### Crystals of space group Amm2: formation energy, density and mean nearest-neighbour distance

This table lists the formation energy, density and mean nearest-neighbour distance of 9 crystals of space group Amm2. The values were calculated with PBE in the unnamed code. The mean atomic mass follows from the formula alone. No calculation was needed for it.

```
crystal       mean atomic mass (u)  formation energy (eV/atom)  density (g/cm³)  mean nearest-neighbour distance (Å)
CaBe3O4                       16.4                     -2.4558             2.78                                 1.68
CsK5S6                        43.4                     -0.9477             2.18                                 2.69
RbLuTi2O6                     45.2                     -2.8898             5.98                                 2.00
Mg2ZnHgO4                     47.3                     -1.6548             5.53                                 2.01
Ti2Pb2SO5                     62.2                     -2.0686             6.46                                 2.05
Ga3Au                        101.5                     -0.0587             8.94                                 2.73
Sn2Pb4TeSeS4                 116.8                     -0.4487             6.55                                 2.83
Au4GePbP4                    119.2                     -0.0970             9.43                                 2.38
YbBiSb                       167.9                     -0.5695             9.67                                 3.22
```

- When the formation energy is higher, the mean nearest-neighbour distance is usually larger too.
- The trend does not hold for Ga3Au and YbBiSb. Ga3Au has a formation energy of -0.0587 eV/atom, while YbBiSb has -0.5695 eV/atom. However, Ga3Au has a mean nearest-neighbour distance of 2.73 Å, which is smaller than the 3.22 Å of YbBiSb.
- The mean formation energy differs between two groups. It is -2.2673 eV/atom for the 4 crystals that contain oxygen. It is -0.4243 eV/atom for the others.
- Of all crystals in the table, Ga3Au has the highest formation energy, at -0.0587 eV/atom. RbLuTi2O6 has the lowest formation energy, at -2.8898 eV/atom.